Calculated mean nearest-neighbour distance, effective electron mass and band gap for sheets that contain indium

For 14 sheets that contain indium, mean nearest-neighbour distance, effective electron mass and band gap were calculated with PBEsol using VASP 6.6.1 and are tabulated below.

```
crystal         mean nearest-neighbour distance (Å)  electron mass (mₑ)  band gap (eV)
InCl3                                          2.53                0.76          3.967
InBr3                                          2.69                0.58          3.029
Al2GaIn3S6                                     2.41                0.48          2.120
AlGaIn2SeS3                                    2.37                0.26          2.106
AlGa3In4Se2S6                                  2.37                0.24          2.047
Al3GaIn2Te2Se4                                 2.53                0.48          1.876
InI3                                           2.91                1.09          1.834
In4Se3S                                        2.60                0.19          1.692
InSiTeS2                                       2.32                0.48          1.516
In4TeSe2S                                      2.62                0.19          1.289
GaIn2Sb3S9                                     2.57                0.18          0.981
InBi2SbS6                                      2.67                0.20          0.950
Al2GaIn3O6                                     1.96                1.47          0.895
AlInO3                                         1.97                0.48          0.716
```

The effective electron mass is largest for Al2GaIn3O6 (1.47 mₑ) and smallest for GaIn2Sb3S9 (0.18 mₑ). Effective electron mass and band gap show no clear relation in this table. Mean effective electron mass: 0.28 mₑ for the 8 crystals that contain sulfur, 0.81 mₑ for the rest.